Each of the 6 sheets that contain sulfur in this table has its ionisation energy and band gap from an LDA calculation run in SIESTA. All geometries had first been relaxed with PBE+D3(BJ), a different method from the one used here.

| crystal | form | ionisation energy (eV) | band gap (eV) |
|---|---|---|---|
| Hf4TiS10 | 2 layers | 6.352 | 0.5 |
| ZrS2 | 4 layers | 6.308 | 0.8 |
| HfS2 | 2 layers | 6.489 | 1.0 |
| SnS2 | 3 layers | 6.750 | 1.3 |
| Re3S4Cl | single layer | 6.945 | 1.5 |
| W2Se3S | single layer | 5.583 | 1.7 |

Knowing the band gap of a crystal here says little about its ionisation energy. At the top stands W2Se3S, whose band gap of 1.7 eV is the largest in the table. At the other end lies Hf4TiS10, at 0.5 eV.